For 19 point defects in crystals that contain bismuth, the distance to the site's neighbours, substitution energy and change in volume per atom were calculated with r2SCAN using the unnamed plane-wave code, and the results are given in the following table.

```
crystal      crystal structure                      defect  mean distance to neighbours (Å)  substitution energy (eV)  change in volume (%)
LuScPt2Bi2                 R3m  Au-doped, cell of 24 atoms                           2.9044                       1.6                  1.32
Zn2BiSbO6                  R-3  Se-doped, cell of 30 atoms                           2.5902                       2.6                  6.49
LaBiTeO2                  I4mm  Pb-doped, cell of 25 atoms                           2.5235                       0.0                  2.92
La4BiSb3                 Pm-3m  Te-doped, cell of 32 atoms                           3.3099                      -1.6                 -0.25
AlIn3BiAs3                Amm2  Se-doped, cell of 32 atoms                           2.7016                      -1.4                 -1.12
GaInBiAs                   R3m  Zn-doped, cell of 28 atoms                           2.5672                       0.3                 -1.91
Al2Ni12BiSb               Fmm2  Ga-doped, cell of 32 atoms                           2.5569                       0.5                  0.07
BaAgBi                P6_3/mmc   K-doped, cell of 24 atoms                           3.7196                       1.6                  0.12
GaBi               zinc blende  Sn-doped, cell of 32 atoms                           2.6368                       0.1                 -0.81
Bi2SeO2                 I4/mmm  Fe-doped, cell of 25 atoms                           1.9757                       0.7                 -1.90
AlInBiAs                   R3m  Se-doped, cell of 28 atoms                           2.7397                       0.1                  1.47
Bi                        R-3m  As-doped, cell of 32 atoms                           3.2422                       0.1                 -1.07
TiBi2O5                 Cmc2_1   P-doped, cell of 32 atoms                           2.3522                       5.6                  4.37
SrBi2O6                  P-31m  Ge-doped, cell of 27 atoms                           1.9032                      -0.8                 -3.38
BiFeO3                     R3c  Ga-doped, cell of 40 atoms                           2.0106                      -0.7                 -0.16
CaCdBiF                 P4/nmm  Se-doped, cell of 32 atoms                           3.0026                      -1.3                  1.05
AlGaBi2                     Cm   P-doped, cell of 24 atoms                           2.4602                      -0.8                 -3.81
La2BiO2                 I4/mmm   F-doped, cell of 25 atoms                           2.5019                      -0.5                 -1.05
V3Bi3N8                     Pm  Sn-doped, cell of 28 atoms                           2.0564                       4.3                  0.70
```

Of the crystals in the table, K-doped BaAgBi had the largest distance to the site's neighbours, at 3.7196 Å, and Ge-doped SrBi2O6 the smallest, at 1.9032 Å. Within this table, the change in volume per atom showed no consistent dependence on the distance to the site's neighbours. With almost the same distance to the site's neighbours (2.5902 Å against 2.6368 Å), Se-doped Zn2BiSbO6 and Sn-doped GaBi still differed markedly in change in volume per atom (6.49 % against -0.81 %). All defects were treated as neutral, and their energies referred to atoms exchanged with the pure elements.